This table collects calculated shear modulus, Poisson's ratio, minimum optical phonon frequency and lattice parameter a for 8 crystals of space group Pm that contain sulfur, obtained with PBE+D3(BJ) in the unnamed plane-wave code.

```
crystal,shear modulus (GPa),Poisson's ratio,min. optical phonon at Γ (cm⁻¹),a (Å)
TiSnSe3S,16.92,0.283,51.59,5.87
CrMoSO5,10.16,0.278,41.10,4.29
GaIn3Se3S,16.30,0.257,43.56,6.81
ZrPtSe2S2,25.24,0.254,89.91,5.77
GeSnSe2S2,21.93,0.254,73.80,5.87
TiPtSe2S2,29.01,0.240,95.98,5.66
PtSnSe2S2,28.56,0.240,91.35,5.34
WMoSe2S2,43.90,0.209,123.09,5.56
```

Among these crystals, the minimum optical phonon frequency is highest for WMoSe2S2 (123.09 cm⁻¹) and lowest for CrMoSO5 (41.10 cm⁻¹). The shear modulus and the minimum optical phonon frequency put the crystals in the same order. The 3 crystals that contain platinum have a mean minimum optical phonon frequency of 92.41 cm⁻¹. The others have a mean minimum optical phonon frequency of 66.63 cm⁻¹.